Density, volume per atom and formation energy of crystals of space group P2/m

This table holds calculated density, volume per atom and formation energy for 14 crystals of space group P2/m. The method is LDA, the program Quantum ESPRESSO.

| crystal | density (g/cm³) | volume per atom (Å³) | formation energy (eV/atom) |
|---|---|---|---|
| CoRhRu2 | 12.19 | 12.395 | 0.14 |
| TiIr3O8 | 10.09 | 10.320 | -1.71 |
| PdPtTe2Se2 | 9.20 | 21.496 | -0.34 |
| ReMoTe2C2 | 9.17 | 16.951 | 0.86 |
| ReMoSe2C2 | 8.59 | 14.946 | 0.64 |
| NiPdTe2Se2 | 7.97 | 20.075 | -0.29 |
| CoPtRu2Si8 | 6.63 | 14.210 | -0.45 |
| Mo2AsPO | 6.30 | 16.529 | -0.63 |
| CuSbI4 | 5.95 | 32.223 | -0.53 |
| CoPdRu2Si8 | 5.78 | 14.177 | -0.40 |
| CoNiRu2Si8 | 5.59 | 13.466 | -0.44 |
| CuSbBr4 | 5.35 | 26.139 | -0.71 |
| Mg4CdNiO6 | 5.26 | 9.579 | -2.31 |
| CuSbCl4 | 4.08 | 22.204 | -0.82 |

No clear link between volume per atom and density appears in these data. Dividing the mean atomic mass (in u) by the volume per atom (in Å³) and multiplying by 1.6605 gives the density in g/cm³. Averaged over the 3 crystals that contain copper, the volume per atom is 26.855 Å³, against 14.922 Å³ for the others.

LDA usually gives volumes slightly smaller than measured, and so densities slightly too high.